**Table of gap between filled and empty levels and substitution energy for point defects in crystals that contain chlorine**

Calculations with PBEsol in Quantum ESPRESSO 7.5 gave the gap between filled and empty levels and substitution energy of 14 point defects in crystals that contain chlorine. These values are collected in the table.

| crystal | crystal structure | defect | gap between filled and empty levels (eV) | substitution energy (eV) |
|---|---|---|---|---|
| CsLi2Cl3 | Cmcm | Zn-doped, cell of 24 atoms | 0.6 | 3.6 |
| Na2HCl | R-3m | S-doped, −0.8% biaxial strain in the (0001) plane, cell of 28 atoms | 0.0 | 3.4 |
| CsRbCl2 | P4/mmm | S-doped, cell of 32 atoms | 0.3 | 3.4 |
| AlH6ClO4 | C2/c | S-doped, cell of 48 atoms | 0.5 | 3.3 |
| Cs2YAgCl6 | Fm-3m | Se-doped, cell of 30 atoms | 0.0 | 2.9 |
| TlCl | Cmcm | Se-doped, cell of 24 atoms | 0.0 | 2.4 |
| CsICl2 | R-3m | S-doped, cell of 32 atoms | 0.0 | 1.9 |
| TiCdCl6 | – | Nb-doped, sheet, cell of 32 atoms | 0.1 | 1.6 |
| Cu4BrCl3 | P3m1 | Se-doped, cell of 32 atoms | 0.0 | 0.6 |
| PbCl2 | Pnma | Sn-doped, cell of 24 atoms | 3.3 | 0.4 |
| SrCl2 | Pnnm | Br-doped, cell of 24 atoms | 5.1 | 0.4 |
| Cs2NaLaCl6 | Fm-3m | K-doped, cell of 40 atoms | 5.0 | 0.1 |
| CoH4Cl2O2 | C2/m | Ni-doped, cell of 36 atoms | 0.2 | 0.0 |
| Sr2NCl | R-3m | O-doped, +1% biaxial strain in the (0001) plane, cell of 28 atoms | 0.0 | −2.9 |

In substitution energy, Zn-doped CsLi2Cl3 leads the table with 3.6 eV. O-doped Sr2NCl comes last with −2.9 eV. The substitution energy and the gap between filled and empty levels are not clearly related here. The defects are neutral. Their energies are for atoms exchanged with the pure elements.